Given below are density, band gap and lattice parameter a of 6 crystals with the Heusler structure that contain iron, as calculated with SCAN using VASP. No calculation was needed for the mean atomic mass, which follows directly from the formula.

```
crystal	density (g/cm³)	mean atomic mass (u)	band gap (eV)	a (Å)
AlFe2Si	6.5	42	0.000	5.54
VAlFe2	7.0	47	0.290	5.64
VFe2Si	7.3	48	0.000	5.57
MnFe2Si	7.7	49	0.000	5.52
VGaFe2	8.6	58	0.171	5.64
NbGaFe2	9.0	69	0.603	5.88
```

A mean band gap of 0.000 eV is found for the 3 crystals that contain silicon, against 0.355 eV for the rest. A larger band gap mostly goes with a larger lattice parameter a here.